Table of maximum zone-centre phonon frequency without LO shift, bulk modulus and Young's modulus for crystals that contain nickel

UPET 0.3.1 calculations with PET-OMat-S gave the maximum zone-centre phonon frequency without LO shift, bulk modulus and Young's modulus of the 10 crystals that contain nickel in the table.

| crystal | structure | max. phonon at Γ, no LO shift (cm⁻¹) | bulk modulus (GPa) | Young's modulus (GPa) |
|---|---|---|---|---|
| NiS | P4_2/mmc | 407.6 | 109.4 | 65 |
| LuZnInNi | F-43m | 162.8 | 90.0 | 89 |
| CoNi4Si10 | I4/m | 379.1 | 144.0 | 124 |
| Ni2Cu5 | C2/m | 266.4 | 161.7 | 166 |
| MnCoNi3Pd3 | P-4m2 | 247.4 | 154.8 | 181 |
| NiRuSiGe | P2_1/m | 404.0 | 163.3 | 182 |
| Al3NiCuIr | P4mm | 375.5 | 160.0 | 198 |
| Ti3Co2NiSi3 | Amm2 | 425.1 | 174.1 | 228 |
| FeNi2Mo | P4/mmm | 264.5 | 203.9 | 237 |
| CoNi2B3 | C2/m | 754.3 | 269.0 | 304 |

CoNi2B3 has the highest bulk modulus in the table (269.0 GPa), and LuZnInNi has the lowest bulk modulus (90.0 GPa). Crystals with a higher Young's modulus tend to have a higher bulk modulus. The tendency fails for LuZnInNi compared with NiS. Its Young's modulus is higher (89 GPa against 65 GPa), but its bulk modulus is lower (90.0 GPa against 109.4 GPa).